Each of the 8 films with (010) faces in this table comes with its ionisation energy and band gap, as calculated with rSCAN in GPAW. The structures themselves were not relaxed in these calculations. That step had been done earlier with PBEsol.

| crystal | crystal structure | film | ionisation energy (eV) | band gap (eV) |
|---|---|---|---|---|
| In3Sb2As(010) | Imm2 | 13.5 Å | 4.856 | 0.640 |
| BaCl2(010) | Pnma | 7.0 Å | 7.435 | 5.872 |
| Al4AsP3(010) | Cm | 3.9 Å | 6.234 | 2.462 |
| Ga4Sb2AsP(010) | Cm | 8.3 Å | 5.106 | 1.052 |
| Si3GeC2(010) | Cc | 10.1 Å | 5.032 | 0.162 |
| CuAsS(010) | Pnma | 5.6 Å | 5.134 | 1.075 |
| GaInS3(010) | Cc | 13.3 Å | 6.268 | 1.922 |
| GaInN2(010) | – | 12 Å, In at the surface | 5.358 | 0.840 |

Crystals with a larger band gap tend to have a higher ionisation energy as well, though not in every case. Compare In3Sb2As(010) with Si3GeC2(010). In3Sb2As(010) has a larger band gap, 0.640 eV against 0.162 eV, and still its ionisation energy, at 4.856 eV, is lower than that of Si3GeC2(010), at 5.032 eV. No crystal in the table exceeds the band gap of BaCl2(010), at 5.872 eV, and none falls below that of Si3GeC2(010), at 0.162 eV.